**Table: longitudinal speed of sound and elastic constant C11 of crystals of space group R-3m that contain carbon**

This table holds longitudinal speed of sound and elastic constant C11 of 9 crystals of space group R-3m that contain carbon, each computed with PET-OMAD-S using UPET 0.3.1.

\begin{tabular}{lrr}
\hline
crystal & longitudinal speed of sound (km/s) & C11 (GPa) \\
\hline
CdCN2 & 5.0 & 113 \\
Zr5Al2C3 & 6.5 & 252 \\
Hf2BC & 5.5 & 356 \\
ScTaC2 & 7.1 & 455 \\
In2TeC & 3.9 & 131 \\
Ta2Nb3C5 & 6.7 & 467 \\
Sb4C3 & 3.9 & 145 \\
ZrHf4C5 & 6.1 & 425 \\
Hf2AsC & 5.0 & 292 \\
\hline
\end{tabular}

In most cases a higher longitudinal speed of sound comes with a higher elastic constant C11. The comparison between CdCN2 and Sb4C3 breaks the pattern. The longitudinal speed of sound is 5.0 km/s for CdCN2 and 3.9 km/s for Sb4C3, but the elastic constant C11 of CdCN2, 113 GPa, is lower than the 145 GPa found for Sb4C3.